This table gives calculated values of band gap and volume per atom for 8 crystals of space group I-4 that contain oxygen. The calculations were done with PBEsol in VASP 6.6.1. The mean atomic mass is included for comparison. It follows from the formula rather than from the calculations.

| crystal | band gap (eV) | mean atomic mass (u) | volume per atom (Å³) |
|---|---|---|---|
| MgCo4O5 | 0.0 | 34.00 | 10.94 |
| HfTiGe2O8 | 2.7 | 41.63 | 9.80 |
| NaLaAu4O8 | 1.5 | 76.98 | 13.39 |
| HfNbSi2O8 | 0.0 | 37.96 | 9.46 |
| KLaAu4O8 | 1.5 | 78.13 | 13.99 |
| ZrHfNbGeO8 | 0.0 | 46.94 | 10.61 |
| RbLaAu4O8 | 1.5 | 81.45 | 14.35 |
| CsLaAu4O8 | 1.3 | 84.84 | 14.82 |

- In most cases, a crystal whose mean atomic mass is higher also has a larger volume per atom.
- Not every pair follows this. The volume per atom of HfTiGe2O8 (9.80 Å³) is smaller than that of MgCo4O5 (10.94 Å³), even though HfTiGe2O8 has a higher mean atomic mass, 41.63 u against 34.00 u.
- Splitting the table in two is useful here: the 4 crystals that contain lanthanum average 14.14 Å³ in volume per atom, and the others average 10.20 Å³.
- Look at NaLaAu4O8 13.39 Å³, KLaAu4O8 13.99 Å³, RbLaAu4O8 14.35 Å³, CsLaAu4O8 14.82 Å³. Here one element is replaced by the next one down its group each time, and the volume per atom goes up with every step.
- The largest volume per atom in this table is that of CsLaAu4O8, 14.82 Å³, while the smallest is that of HfNbSi2O8, 9.46 Å³.